For 11 crystals that contain nitrogen I ran r2SCAN+D3(BJ) calculations in GPAW 26.7.0. The table shows the resulting minimum direct gaps. The mean atomic mass in the table is taken from the formula and is not a calculation result.

| crystal | structure | mean atomic mass (u) | minimum direct gap (eV) |
|---|---|---|---|
| B6AsN5 | P-6m2 | 17.5 | 0.45 |
| InB3N4 | Imm2 | 25.4 | 0.78 |
| Al2B4PN5 | P3m1 | 16.5 | 0.83 |
| ScBN2 | R3 | 20.9 | 0.97 |
| AlB2N3 | P-3m1 | 15.1 | 1.07 |
| ZrIN | Pmmn | 77.4 | 1.70 |
| B2AsN | C2 | 27.6 | 1.79 |
| ZrBrN | Pmmn | 61.7 | 2.24 |
| AgCNO | Cmcm | 37.5 | 2.51 |
| AlB7N8 | Pmm2 | 13.4 | 3.43 |
| AlB3N4 | C2/m | 14.4 | 3.51 |

As far as I can tell, the mean atomic mass doesn't follow the minimum direct gap here, in either direction. I get the largest minimum direct gap for AlB3N4, 3.51 eV, and the smallest minimum direct gap for B6AsN5, 0.45 eV.